This update covers 8 crystals that contain gold, with the basal-plane Drude plasma energy, density of states near the Fermi level and c-axis product of resistivity and mean free path of each calculated with PBEsol in Quantum ESPRESSO.

| crystal | structure | basal-plane Drude plasma energy (eV) | DOS within 0.2 eV of the Fermi level (states/eV per atom) | c-axis product of resistivity and mean free path (×10⁻¹⁶ Ω m²) |
|---|---|---|---|---|
| TiAu | P4/nmm | 4.4 | 0.523 | 25.932 |
| Al3AuRu2 | P4/mmm | 5.6 | 0.235 | 24.888 |
| Hf2Au | I4/mmm | 3.9 | 0.368 | 21.843 |
| AlCuAu2 | I-4m2 | 7.0 | 0.245 | 15.997 |
| CuAuPd2 | P3m1 | 6.1 | 0.755 | 14.930 |
| AlAu2 | I4/mmm | 7.9 | 0.240 | 14.007 |
| Ag2Au | R-3m | 8.8 | 0.269 | 11.088 |
| CuAu2 | I4/mmm | 8.2 | 0.271 | 8.882 |

At the top end of the basal-plane Drude plasma energy column is Ag2Au (8.8 eV), and at the bottom end is Hf2Au (3.9 eV). As a rough rule here, the higher the basal-plane Drude plasma energy, the smaller the c-axis product of resistivity and mean free path. The trend does not hold for TiAu compared with Hf2Au. With 4.4 eV against 3.9 eV, TiAu has the higher basal-plane Drude plasma energy, but its c-axis product of resistivity and mean free path of 25.932 ×10⁻¹⁶ Ω m² is larger than that of Hf2Au, which is 21.843 ×10⁻¹⁶ Ω m².